# Calculated change in volume per atom, gap between filled and empty levels, maximum atomic spin moment and distance to the site's neighbours of cobalt-doped crystals

Listed are 10 cobalt-doped crystals with their change in volume per atom, gap between filled and empty levels, maximum atomic spin moment and distance to the site's neighbours, each calculated with r2SCAN in the unnamed code.

```
crystal	crystal structure	defect	change in volume (%)	gap between filled and empty levels (eV)	max. spin moment of an atom (μB)	mean distance to neighbours (Å)
MgMnCr4Se8	F-43m	Co-doped, cell of 28 atoms	-1.5	0.475	4.4	2.4466
InCuSe2	I-42d	Co-doped, cell of 40 atoms	-1.8	0.000	2.3	2.4135
Cu3PSe4	Pmn2_1	Co-doped, cell of 32 atoms	0.0	0.206	1.9	2.3747
RuS2	Pnnm	Co-doped, cell of 24 atoms	-0.6	0.000	1.1	2.3333
ZnS	P6_3mc	Co-doped, cell of 32 atoms	-0.3	1.698	2.4	2.3045
Cu2ZnSnS4	I-4	Co-doped, cell of 32 atoms	-0.6	0.484	2.3	2.2858
ZnO	wurtzite	Co-doped, cell of 48 atoms	0.0	0.089	2.5	1.9766
GaInO3	P6_3/mmc	Co-doped, cell of 40 atoms	0.1	0.000	3.0	1.9468
LiTaO3	R3c	Co-doped, cell of 40 atoms	-1.3	0.000	2.5	1.9338
Bi2SeO2	I4/mmm	Co-doped, cell of 25 atoms	-0.5	0.713	1.7	1.8381
```

No clear relation between change in volume per atom and gap between filled and empty levels emerges from the table.